## Crystals that contain antimony: computed band gap and bulk modulus

The table below lists the band gap and bulk modulus of 6 crystals that contain antimony, all calculated with PBEsol in GPAW.

```
crystal                band gap (eV)  bulk modulus (GPa)
MnIrSb (half-Heusler)          0.000                 161
AlSb (NiAs type)               0.000                  67
AuGe2SbTe5 (P3m1)              0.000                  61
Al2SbAs (Pmm2)                 0.529                  61
Sr3SbN (Pm-3m)                 0.214                  50
CaLiSb (P4/nmm)                0.741                  39
```

On the whole, a higher bulk modulus goes with a smaller band gap in this table. An exception to the tendency is found in Al2SbAs and Sr3SbN, where the bulk modulus is higher for Al2SbAs (61 GPa versus 50 GPa) while the band gap of Al2SbAs is larger (0.529 eV versus 0.214 eV).